Calculated volume per atom and density of crystals of space group I4mm

The table lists 9 crystals of space group I4mm with their volume per atom and density, calculated with r2SCAN in the unnamed code. Calculations of this kind do not show whether all of these crystals can be made. Some of them exist only on paper.

\begin{tabular}{lrr}
\hline
crystal & volume per atom (Å³) & density (g/cm³) \\
\hline
TaVS5 & 31.46 & 3.0 \\
In4BiSb3 & 30.47 & 7.0 \\
Cs2PbI5Br & 45.53 & 4.8 \\
LiLaSi3 & 18.79 & 4.1 \\
NbAlPb2O6 & 12.08 & 8.7 \\
MnAlRe & 12.77 & 11.6 \\
ZrHfNbN3 & 11.51 & 9.7 \\
ZrSnPb2O6 & 14.14 & 8.5 \\
ZrHf3Si4Se2S2 & 17.83 & 7.5 \\
\hline
\end{tabular}

- Of all entries, the volume per atom is largest for Cs2PbI5Br, at 45.53 Å³, and smallest for ZrHfNbN3, at 11.51 Å³.
- Crystals with a higher density mostly have a smaller volume per atom.
- In4BiSb3 and LiLaSi3 run against this. In4BiSb3 has the higher density (7.0 g/cm³ against 4.1 g/cm³), but its volume per atom, 30.47 Å³, is larger than the 18.79 Å³ of LiLaSi3.
- In4BiSb3 is denser than LiLaSi3 even though each atom occupies more volume. The reason is the heavier atoms of In4BiSb3, with a mean mass of 129.19 u, compared with 46.02 u for LiLaSi3. Density is mean atomic mass over volume per atom.
- Averaged over the 3 crystals that contain zirconium, the volume per atom is 14.49 Å³. Over the remaining crystals it is 25.18 Å³.